Computed change in volume per atom and distance to the site's neighbours of point defects in crystals that contain oxygen

This table gives calculated values of the change in volume per atom and distance to the site's neighbours for 20 point defects in crystals that contain oxygen. All values come from PBEsol calculations run in VASP 6.6.1.

```
crystal      crystal structure                                                               defect  change in volume (%)  mean distance to neighbours (Å)
Mg3ZnO4                     Cm                  8.33% Al, −1.5% biaxial strain in the (11-20) plane                  0.09                           1.8027
GeC3O8                      C2                                           Ga-doped, cell of 24 atoms                 15.61                           1.8205
Sr3V2O7                 I4/mmm                                                              7.14% N                  0.22                           1.8425
BPO4                       I-4                                                               20% Zn                  8.84                           1.8778
Ba2MnMoO6                Fm-3m                                                              16.7% N                  1.55                           1.8971
YNbO4                     P2/c                                            W-doped, cell of 24 atoms                  0.14                           1.9061
ZrHfO4                   P-4m2                                           Ta-doped, cell of 24 atoms                 −0.43                           1.9775
HfO2                  I4_1/amd  Pd-doped, −0.5% biaxial strain in the (001) plane, cell of 30 atoms                 −1.43                           2.0053
HfSn3O8                   C222                                           Sb-doped, cell of 48 atoms                  0.71                           2.0587
Al3InO6                     R3                                           Zr-doped, cell of 40 atoms                  3.85                           2.0874
CoRh2O4                 spinel                                           In-doped, cell of 28 atoms                  3.24                           2.0929
ScGaCu2O4                P-3m1                                                             12.5% Cd                  2.16                           2.1273
TiGe3O8                   C2/m                                                             16.7% Bi                  6.80                           2.1358
LaLuO3                    P3m1                                                             11.1% Hf                 −0.08                           2.1765
CuO                   P4_2/mmc                                           Cl-doped, cell of 32 atoms                  3.71                           2.2084
ZrNbO4                   P-4m2  In-doped, −2.4% biaxial strain in the (001) plane, cell of 24 atoms                  2.49                           2.2868
Ca3SiO                    Imma                                                              12.5% N                  0.50                           2.3152
Mg2Zn3Cd3O8               P3m1                                                               25% Au                  1.38                           2.3258
LaAuO2                P6_3/mmc                                                               25% Cd                 −3.27                           2.3544
LaAlO3                    Imma                                                               25% Ca                 −1.21                           2.6738
```

With 15.61 %, the change in volume per atom of Ga-doped GeC3O8 is the largest in this table. The change in volume per atom of LaAuO2 with 25% Cd, −3.27 %, is the smallest. The change in volume per atom does not follow the distance to the site's neighbours in any clear way here. Among the crystals in the table, 3 contain lanthanum. Their mean change in volume per atom is −1.52 %, compared with 2.91 % for all others.